Table of maximum shift of a host atom and defect formation energy for point defects in crystals that contain aluminium

The table below lists the maximum shift of a host atom and defect formation energy of 10 point defects in crystals that contain aluminium, as I calculated them with SevenNet-0 in SevenNet 0.13.0.

| crystal | crystal structure | defect | max. shift of a host atom (Å) | defect formation energy (eV) |
|---|---|---|---|---|
| Al3As2P | I-4m2 | Al-on-As antisite, cell of 30 atoms | 0.1 | 2.40 |
| AlGa2Sb2P | P3m1 | Sb vacancy (next to 3 Al and 1 Ga), cell of 23 atoms | 0.6 | 2.19 |
| Al4As3P | Amm2 | Al vacancy (next to 2 As and 2 P), cell of 31 atoms | 0.3 | 2.76 |
| YSc2Al3N6 | C2/m | N vacancy (site 2 of 2), cell of 35 atoms | 0.3 | 3.42 |
| AlAs | Pa-3 | As vacancy, cell of 31 atoms | 0.9 | 1.57 |
| GaAlAs2 | P2/m | Al vacancy, cell of 31 atoms | 1.3 | 1.29 |
| CaAl8Au4Si | P4mm | Au-on-Al antisite (site 1 of 4), cell of 28 atoms | 0.1 | -0.35 |
| BaAlGeF | P4/nmm | F vacancy, cell of 31 atoms | 0.2 | 5.27 |
| GaAl3N4 | Cm | N vacancy (site 1 of 4), −2.25% biaxial strain in the (001) plane, cell of 31 atoms | 0.1 | 6.21 |
| Al2CoCu | P4/mmm | Cu-on-Co antisite, cell of 32 atoms | 0.1 | 0.84 |

Of the crystals listed, the N vacancy in GaAl3N4 has the highest defect formation energy (6.21 eV) and the Au-on-Al antisite in CaAl8Au4Si the lowest defect formation energy (-0.35 eV). Sorting the crystals by maximum shift of a host atom does not bring their defect formation energy into any recognisable order.

I consider only neutral defects, with energies given for atoms exchanged with the pure elements.